Here we look at 10 crystals that contain indium. Their minimum direct gaps were calculated with PBEsol+SOC in VASP and are given in the table. All structures used here had first been relaxed with PBEsol. The column with the mean atomic mass needs no calculation, since the formula fixes it.

```
crystal          mean atomic mass (u)  minimum direct gap (eV)
GaInHgTe4 (I-4)                127.93                     0.33
GaInCdTe4 (I-4)                115.34                     0.64
CaGaInTe4 (I-4)                105.00                     0.73
MgGaInTe4 (I-4)                102.75                     0.92
InAlSb2 (P-4m2)                 96.33                     0.33
In4TeSeS2 (Pm)                  91.25                     1.04
AlInAs2 (P-4m2)                 72.91                     0.55
NbInC2 (P6_3mc)                 57.94                     1.17
AlInP2 (P-4m2)                  50.94                     1.63
YAlInN3 (P3m1)                  45.45                     1.89
```

As a rule of thumb for this table, the mean atomic mass is lower in crystals whose minimum direct gap is larger. MgGaInTe4 and AlInAs2 go against this. Although MgGaInTe4 has the larger minimum direct gap of the two, 0.92 eV against 0.55 eV, its mean atomic mass is higher, 102.75 u against 72.91 u. GaInCdTe4 and InAlSb2 are another exception: GaInCdTe4 has the larger minimum direct gap (0.64 eV against 0.33 eV), yet its mean atomic mass is higher, at 115.34 u compared with 96.33 u.